Crystals of space group Cmc2_1 that contain nitrogen: volume per atom and band gap

The volume per atom and band gap below were calculated for 7 crystals of space group Cmc2_1 that contain nitrogen with PBE, using the unnamed plane-wave code.

```
crystal  volume per atom (Å³)  band gap (eV)
Si3N2                    14.1            1.2
AlIn2N3                  14.0            0.9
Ga2InN3                  13.0            0.9
MgGe2N3                  12.7            0.0
Mg2GeN3                  12.5            0.0
Al3BN2                   11.8            0.2
Al2GaN3                  11.0            3.2
```

No clear link between band gap and volume per atom appears here.